The following 8 films with (100) faces were calculated with WC, using GPAW. For each crystal the table shows the density of states near the Fermi level and work function. We took the structures as relaxed with r2SCAN and did not relax them again.

```
crystal	crystal structure	film	DOS within 0.2 eV of the Fermi level (states/eV per atom)	work function (eV)
NiAg2Sn(100)	P4/nmm	4.2 Å	0.57	4.311
Si2GeSnC2(100)	I-4m2	6.9 Å	0.25	4.530
NiRuMo(100)	C2/m	9.3 Å	1.04	4.521
Zr2TaGe2(100)	P4/mbm	10.4 Å	0.86	3.823
IrW(100)	Pmma	6.7 Å	0.96	5.205
NiPtGe2(100)	Pmn2_1	3.6 Å	0.50	4.908
W2MoSi6(100)	C2/m	7.8 Å	0.57	4.495
BaMgSi(100)	P4/nmm	9.2 Å	0.25	2.522
```

- Looking at the work function column, the largest value is 5.205 eV for IrW(100) and the smallest is 2.522 eV for BaMgSi(100).
- Sorting the table by density of states near the Fermi level does not bring the work function into any recognizable order.
- Averaged over the 3 crystals that contain silicon, the work function is 3.849 eV. For the remaining crystals the mean is 4.554 eV.